Crystals that contain sulfur: minimum direct gaps

Calculations with LDA in PySCF 2.15.1 were carried out for 11 crystals that contain sulfur. The table lists the resulting minimum direct gaps. The crystal structures had been relaxed with r2SCAN beforehand. Unlike the other columns, the mean atomic mass came directly from the composition.

```
crystal,structure,minimum direct gap (eV),mean atomic mass (u)
Rb2S,antifluorite,2.10,68
ZnS,P6_3mc,1.90,49
IrSbS,P2_13,1.73,115
AlCuS2,P6_3/mmc,1.53,39
Ag2GePbS4,Ama2,1.29,78
RuS2,Pa-3,0.79,55
Cd3SeS2,Cmc2_1,0.66,80
Pb5Te2SeS2,I4mm,0.57,143
Pb7SeS6,C2/m,0.29,123
Pb5SeS4,C2/m,0.28,124
Pb2SeS,P4/nmm,0.24,131
```

Crystals with a higher mean atomic mass generally had a smaller minimum direct gap. Rb2S and AlCuS2 went against this trend. Rb2S had the higher mean atomic mass of the two (68 u against 39 u), yet its minimum direct gap was larger: 2.10 eV against 1.53 eV. The minimum direct gap was largest for Rb2S (2.10 eV) and smallest for Pb2SeS (0.24 eV). Of the entries, 5 contain selenium. Their mean minimum direct gap was 0.41 eV, against 1.56 eV for the others.